Scope: 11 crystals that contain oxygen. Quantities: mean nearest-neighbour distance, Young's modulus, elastic constant C12 and elastic constant C11. All were calculated with MACE-MPA-0 in MACE.

```
crystal	mean nearest-neighbour distance (Å)	Young's modulus (GPa)	C12 (GPa)	C11 (GPa)
ScAlCu2O4 (P-3m1)	1.9060	132.3	74.97	196.4
Mg4SiGeO8 (I-4)	1.7930	109.1	80.37	121.2
TiAlBi2O6 (P4/mmm)	2.0666	201.4	91.33	276.5
MgZn4O5 (R3m)	2.0011	116.5	97.62	202.6
SnSb2O6 (P-31m)	2.0840	96.2	101.96	202.7
NaLiLu2O4 (I-4m2)	2.2384	163.3	117.76	239.2
MgGeSn2O6 (R3)	2.1069	113.0	133.59	209.2
AlIn3O6 (R3)	2.0124	196.6	138.77	295.7
Ni3SO6 (R3)	1.8047	253.7	171.48	384.9
LiCuRu2O6 (R32)	1.9120	149.0	174.15	299.0
ZrNbO4 (R-3m)	2.1889	225.8	174.99	367.4
```

In most cases, a higher elastic constant C12 goes with a higher elastic constant C11. The trend fails for SnSb2O6 and TiAlBi2O6. Of the two, SnSb2O6 has the higher elastic constant C12, at 101.96 GPa against 91.33 GPa. Yet its elastic constant C11 of 202.7 GPa is lower than the 276.5 GPa of TiAlBi2O6.

The elastic constant C11 ranges from 121.2 GPa for Mg4SiGeO8 to 384.9 GPa for Ni3SO6. Grouped by whether they contain magnesium: mean elastic constant C11 is 177.7 GPa for the 3 that do and 282.7 GPa for those that do not.